Listed are 10 crystals that contain copper. For each, shear modulus, density of states near the Fermi level, elastic constant C44 and mean nearest-neighbour distance were calculated with PBE, using SIESTA.

| crystal | shear modulus (GPa) | DOS within 0.2 eV of the Fermi level (states/eV per atom) | C44 (GPa) | mean nearest-neighbour distance (Å) |
|---|---|---|---|---|
| Li2CuS2 (P-4m2) | 13.8 | 0.6 | 8.5 | 2.386 |
| Li3Cu (Cu3Au type) | 14.3 | 0.4 | 24.4 | 2.775 |
| CuS (wurtzite) | 14.6 | 0.8 | 16.1 | 2.262 |
| Cd3Cu (Cu3Au type) | 15.7 | 0.3 | 17.5 | 2.972 |
| ZnCuSe2 (R3m) | 16.4 | 0.6 | 13.0 | 2.455 |
| ZrCu (CsCl type) | 29.1 | 1.4 | 47.0 | 2.829 |
| Cu2GeO4 (I-42m) | 34.0 | 0.5 | 24.7 | 1.861 |
| In3CoCu (P3m1) | 41.6 | 0.4 | 44.1 | 2.664 |
| ZrAlCu2 (Heusler) | 48.9 | 0.3 | 67.9 | 2.704 |
| Mg3Cu2O5 (I4/mmm) | 89.2 | 0.3 | 98.5 | 2.116 |

In most cases, the higher the elastic constant C44, the higher the shear modulus. The tendency does not hold for Li3Cu compared with ZnCuSe2. Although Li3Cu has the higher elastic constant C44 (24.4 GPa, against 13.0 GPa for ZnCuSe2), its shear modulus of 14.3 GPa is lower than the 16.4 GPa of ZnCuSe2. Of all entries, Mg3Cu2O5 has the highest shear modulus, at 89.2 GPa, and Li2CuS2 the lowest, at 13.8 GPa.